Calculated values of the density of states near the Fermi level and work function for 8 films that contain silicon are summarized below. The calculations used RPBE as implemented in SIESTA. Prior to these calculations, the structures were relaxed with LDA.

| crystal | crystal structure | film | DOS within 0.2 eV of the Fermi level (states/eV per atom) | work function (eV) |
|---|---|---|---|---|
| Hf2V3Si10(001) | – | 10 Å, Hf at the surface | 0.60 | 2.612 |
| Nb2V3Si10(001) | – | 10 Å, Nb at the surface | 0.63 | 3.396 |
| Ta2V3Si10(001) | – | 10 Å, Ta at the surface | 0.63 | 3.579 |
| VSi2(001) | – | 10 Å, V at the surface | 0.77 | 3.958 |
| NiPdSiGe(010) | Pmc2_1 | 11.8 Å | 0.41 | 3.965 |
| TiTaSi4(010) | P2_1/m | 3.6 Å | 0.56 | 4.087 |
| Ni2SiGe(100) | P2_1 | 9.1 Å | 0.36 | 4.347 |
| NiIr2Si6(100) | Immm | 5.9 Å | 0.47 | 4.622 |

In general, the work function is smaller where the density of states near the Fermi level is higher, with some exceptions. Compared with Hf2V3Si10(001), VSi2(001) has a higher density of states near the Fermi level (0.77 states/eV per atom versus 0.60 states/eV per atom) but a work function that is larger (3.958 eV versus 2.612 eV), contrary to the general tendency. The largest work function in the table belongs to NiIr2Si6(100) (4.622 eV), and the smallest to Hf2V3Si10(001) (2.612 eV).